# Calculated elastic constant C33, elastic constant C13, longitudinal speed of sound and maximum zone-centre phonon frequency without LO shift for crystals that contain aluminium

This table lists the elastic constant C33, elastic constant C13, longitudinal speed of sound and maximum zone-centre phonon frequency without LO shift of 9 crystals that contain aluminium. The values were calculated with HSE06 in the unnamed code.

| crystal | C33 (GPa) | C13 (GPa) | longitudinal speed of sound (km/s) | max. phonon at Γ, no LO shift (cm⁻¹) |
|---|---|---|---|---|
| AlRu3W2 (P4/mmm) | 397.4 | 237.17 | 5.795 | 340 |
| AlIrO4 (I4_1md) | 503.8 | 174.49 | 7.400 | 799 |
| Ta2Al3Pt (P6_3/mmc) | 381.4 | 119.65 | 5.537 | 538 |
| Al4Co2RhRu (I4/mmm) | 402.0 | 117.62 | 7.386 | 442 |
| Al3Co4Si (R3) | 387.3 | 107.15 | 7.408 | 440 |
| Al3Ni2Ru (P4/mmm) | 360.4 | 102.63 | 7.022 | 403 |
| TiAl5Rh (P4/mmm) | 239.0 | 75.24 | 7.223 | 362 |
| AlAgS2 (P3m1) | 183.2 | 47.64 | 5.332 | 448 |
| BaMgAl3 (I-4m2) | 91.5 | 28.80 | 5.518 | 316 |

Of all crystals in the table, Al3Co4Si has the highest longitudinal speed of sound, at 7.408 km/s. AlAgS2 has the lowest longitudinal speed of sound, at 5.332 km/s. Most crystals with a higher elastic constant C33 also show a higher longitudinal speed of sound. This does not have to hold for every pair. Comparing AlRu3W2 and TiAl5Rh shows an exception. The elastic constant C33 is higher for AlRu3W2 (397.4 GPa) than for TiAl5Rh (239.0 GPa). The longitudinal speed of sound, however, is lower for AlRu3W2 (5.795 km/s) than for TiAl5Rh (7.223 km/s). Al4Co2RhRu and Al3Co4Si also do not follow the tendency. Of the two, Al4Co2RhRu has the higher elastic constant C33, 402.0 GPa compared with 387.3 GPa. Its longitudinal speed of sound, however, is lower. It is 7.386 km/s for Al4Co2RhRu and 7.408 km/s for Al3Co4Si. Compare Ta2Al3Pt and Al3Co4Si. Their elastic constant C33 is almost the same, 381.4 GPa and 387.3 GPa. Their longitudinal speed of sound is not, with 5.537 km/s for Ta2Al3Pt and 7.408 km/s for Al3Co4Si.